**Computed elastic constant C33 and elastic constant C13 of selected crystals of space group R3m**

Listed here are the elastic constant C33 and elastic constant C13 of 16 crystals of space group R3m, as obtained from SevenNet-l3i5 calculations run in SevenNet. Whether each of these crystals can be made is not something these calculations answer. Some of them exist only on paper.

```
crystal	C33 (GPa)	C13 (GPa)
Cs2TiI3Br3	13.85	5.34
GaIn3As2N2	142.54	52.37
HfVSiC	312.82	152.52
Ga2In3AsP4	115.70	33.39
VMoC	271.86	180.36
RbS3Cl	22.68	9.08
Si3Sn7	74.18	28.45
GaIn4As5	87.48	31.88
AlAgAu	198.62	100.27
Mo4SeS7	79.37	60.25
ZnHgSeS	96.39	34.70
Al8Sb3AsP4	106.91	37.59
Mg2ZnCdO4	279.73	95.73
MnCdTe2	60.77	27.92
CdGeN2	281.44	88.30
Y2ScAl2N5	285.42	93.52
```

On the whole, a higher elastic constant C33 goes together with a higher elastic constant C13 in this table. Compare Ga2In3AsP4 with Mo4SeS7. The elastic constant C33 of Ga2In3AsP4 is higher (115.70 GPa against 79.37 GPa), while its elastic constant C13 is lower (33.39 GPa against 60.25 GPa), contrary to the tendency.

We also find the tendency broken for CdGeN2 relative to AlAgAu. Even though the elastic constant C33 of CdGeN2 is higher (281.44 GPa, against 198.62 GPa for AlAgAu), the computed elastic constant C13 of CdGeN2, 88.30 GPa, is lower than the 100.27 GPa obtained for AlAgAu. The elastic constant C33 ranges from 13.85 GPa for Cs2TiI3Br3 to 312.82 GPa for HfVSiC.